This table covers 7 films that contain barium. The columns give density of states near the Fermi level and work function, calculated with PBEsol in SIESTA 5.4.2. The crystal structures were relaxed beforehand with PBE, a different method.

\begin{tabular}{lrrrr}
\hline
crystal & crystal structure & film & DOS within 0.2 eV of the Fermi level (states/eV per atom) & work function (eV) \\
\hline
BaRu2As2(101) & I4/mmm & 11.9 Å & 0.67 & 3.94 \\
BaCoNiAs2(100) & I-4m2 & 4.0 Å & 0.78 & 4.22 \\
Ba2PdO3(100) & Immm & 5.8 Å & 0.34 & 1.80 \\
BaCaSi2(001) & – & 8 Å, Ba at the surface & 0.50 & 1.43 \\
BaNi2As2(100) & I4/mmm & 6.2 Å & 0.77 & 3.11 \\
BaPd2BiSb(010) & Pmm2 & 7.3 Å & 0.82 & 3.48 \\
Ba3Al3SiGe2(10-10) & R32 & 6.6 Å & 0.38 & 2.81 \\
\hline
\end{tabular}

The work function is largest for BaCoNiAs2(100) (4.22 eV) and smallest for BaCaSi2(001) (1.43 eV). Sorted by density of states near the Fermi level, the crystals show a mostly rising work function. A crystal with a higher density of states near the Fermi level usually has a larger work function.

BaCaSi2(001) and Ba2PdO3(100) break the trend. The density of states near the Fermi level is higher for BaCaSi2(001) (0.50 states/eV per atom) than for Ba2PdO3(100) (0.34 states/eV per atom). The work function is smaller for BaCaSi2(001) (1.43 eV) than for Ba2PdO3(100) (1.80 eV). For the 3 crystals that contain arsenic, the work function averages 3.76 eV. For the remaining crystals it averages 2.38 eV.